This memo covers 7 films that contain oxygen. Their electron affinity, band gap and ionisation energy come from PBE calculations run in VASP and are given in the table that follows. Before these calculations, all structures had been relaxed with PBEsol.

| crystal | crystal structure | film | electron affinity (eV) | band gap (eV) | ionisation energy (eV) |
|---|---|---|---|---|---|
| MgO2(11-20) | R-3m | 6.3 Å | 2.33 | 2.4 | 4.739 |
| LiAlO2(001) | P4_12_12 | 4.7 Å | 2.54 | 3.5 | 6.074 |
| Bi2TeO2(101) | I4/mmm | 7.6 Å | 3.08 | 1.0 | 4.070 |
| Ta2O5(010) | Pmmn | 6.5 Å | 3.60 | 2.0 | 5.572 |
| LuVO4(001) | I4_1/a | 5.5 Å | 4.42 | 3.0 | 7.375 |
| TiO2(001) | I4_1/amd | 7.2 Å | 4.64 | 1.6 | 6.204 |
| CdSnO3(001) | C2/m | 14.1 Å | 5.97 | 0.9 | 6.906 |

Sorting by ionisation energy and by electron affinity gives broadly similar orders, since crystals with a higher ionisation energy tend to have a larger electron affinity. When MgO2(11-20) and Bi2TeO2(101) are compared, the tendency is reversed: MgO2(11-20) has the higher ionisation energy, 4.739 eV against 4.070 eV, yet its electron affinity is smaller, 2.33 eV against 3.08 eV.